Using PET-OMAD-S as implemented in UPET, the surface energy and mean nearest-neighbour distance of 13 films that contain aluminium were calculated. The results are shown below.

```
crystal             crystal structure    film  surface energy (J/m²)  mean nearest-neighbour distance (Å)
Al2GaInO6(10-10)                P-3m1   8.2 Å                  1.122                                 1.88
V2AlC(10-10)                 P6_3/mmc   5.0 Å                  3.109                                 2.13
Zr2AlC(10-10)                P6_3/mmc   5.7 Å                  2.061                                 2.35
AlCu3(010)                     P2_1/m   6.7 Å                  1.742                                 2.45
Al2GaIn2As5(11-20)                R3m   6.3 Å                  0.637                                 2.50
AlInAs2(11-20)                    R3m  10.4 Å                  0.595                                 2.51
NbAl2Ru(100)                    I-4m2   5.9 Å                  2.017                                 2.62
TiAl6Mo(010)                     C2/m   7.6 Å                  1.886                                 2.63
TiAl4Mo(001)                     C2/m  12.1 Å                  1.762                                 2.64
TiAl3(100)                     I4/mmm   3.8 Å                  1.833                                 2.65
AlSb(110)                 zinc blende  13.2 Å                  0.606                                 2.65
NbAl3(100)                     I4/mmm   5.7 Å                  2.065                                 2.68
AlAu2(001)                     I4/mmm   8.8 Å                  1.407                                 2.70
```

The surface energy does not follow the mean nearest-neighbour distance in any clear way here. Among the 3 crystals that contain indium, the surface energy averages 0.785 J/m², while the others average 1.849 J/m². A similar mean nearest-neighbour distance does not mean a similar surface energy here: AlSb(110) and NbAl3(100) have mean nearest-neighbour distances of 2.65 Å and 2.68 Å, but surface energies of 0.606 J/m² and 2.065 J/m². The surface energy ranges from 0.595 J/m² for AlInAs2(11-20) to 3.109 J/m² for V2AlC(10-10).